## Density of states near the Fermi level and Fermi velocity for a set of crystals of space group R3m

Calculated density of states near the Fermi level and Fermi velocity are tabulated for 14 crystals of space group R3m. Calculations were done with SCAN in VASP. A separate PBE relaxation preceded these calculations.

```
crystal,DOS within 0.2 eV of the Fermi level (states/eV per atom),mean Fermi velocity (×10⁵ m/s)
TiTaVC,0.926,2.9
MgRhP2,0.501,5.0
MgIrP2,0.461,5.1
NbSiC2,0.442,3.4
TiVCN,0.419,4.3
ZrMoCN,0.368,5.0
CuBiSe2,0.299,3.1
CuBiTe2,0.265,3.3
BaHfBiAs,0.249,5.8
GaAuSe2,0.216,3.8
BaHfBiSb,0.210,5.8
Si2GeC,0.192,6.3
B2SbN,0.181,4.3
Hg2AsCl,0.151,3.2
```

- The density of states near the Fermi level and the Fermi velocity appear unrelated here.
- Averaged over the 5 crystals that contain carbon, the density of states near the Fermi level is 0.469 states/eV per atom. Over the remaining crystals it is 0.281 states/eV per atom.
- The density of states near the Fermi level ranges from 0.151 states/eV per atom for Hg2AsCl to 0.926 states/eV per atom for TiTaVC.

Calculations like these leave open whether all of the crystals can be made. Some of them are only known on paper.